## Calculated surface energy and mean nearest-neighbour distance of films with (110) faces that contain nickel

Below are 13 films with (110) faces that contain nickel with their surface energy and mean nearest-neighbour distance. All values were calculated with PBEsol using VASP.

| crystal | crystal structure | film | surface energy (J/m²) | mean nearest-neighbour distance (Å) |
|---|---|---|---|---|
| BeNi(110) | CsCl type | 7.3 Å | 2.6 | 2.2156 |
| VNiSi(110) | half-Heusler | 9.6 Å | 2.2 | 2.2989 |
| CoNiSe4(110) | P2/m | 11.6 Å | 0.5 | 2.3393 |
| NiPtSi(110) | half-Heusler | 9.7 Å | 1.7 | 2.3420 |
| LuNiP(110) | half-Heusler | 8.2 Å | 1.7 | 2.3789 |
| Co3Ni2Ru(110) | Pmmm | 8.1 Å | 2.4 | 2.4150 |
| Al5CoNi4(110) | P4/mmm | 8.0 Å | 1.9 | 2.4190 |
| NiCu2Ag(110) | P4mm | 7.6 Å | 1.6 | 2.4398 |
| Mg4Ni3(110) | C2/m | 11.4 Å | 1.2 | 2.4745 |
| MnFe3NiPt(110) | P4mm | 5.4 Å | 2.8 | 2.4756 |
| Al2NiAgRu(110) | I4mm | 8.4 Å | 1.9 | 2.4779 |
| Al2NiRu(110) | P4/mmm | 10.5 Å | 2.2 | 2.4888 |
| Ni2Mo(110) | Immm | 8.4 Å | 2.5 | 2.5007 |

The highest surface energy in the table belongs to MnFe3NiPt(110) (2.8 J/m²), the lowest to CoNiSe4(110) (0.5 J/m²). In this table, surface energy and mean nearest-neighbour distance show no clear relation.